Here are the calculated lattice parameter a and minimum optical phonon frequency for 15 crystals of space group P6_3mc that contain carbon, obtained with r2SCAN in the unnamed code.

\begin{tabular}{lrr}
\hline
crystal & a (Å) & min. optical phonon at Γ (cm⁻¹) \\
\hline
VSiC2 & 3.1109 & 124 \\
TiSiC2 & 3.2273 & 106 \\
YAlCO & 3.4397 & 106 \\
YGaCO & 3.4717 & 87 \\
MoSiC2 & 3.1056 & 86 \\
YScCO & 3.5436 & 80 \\
HfC & 3.6415 & 72 \\
TiAlWC & 3.0014 & 72 \\
TaSiC2 & 3.2171 & 71 \\
YInCO & 3.6030 & 59 \\
SnC & 3.5680 & 59 \\
TaGeC2 & 3.2895 & 53 \\
TiRuWC & 2.9535 & 39 \\
CuCSN & 3.7890 & 27 \\
TiC & 3.1547 & -52 \\
\hline
\end{tabular}

In this table the lattice parameter a and the minimum optical phonon frequency show no clear relation. In the phonon table, negative frequencies stand for imaginary ones. Where one appears, the structure is not stable in this form.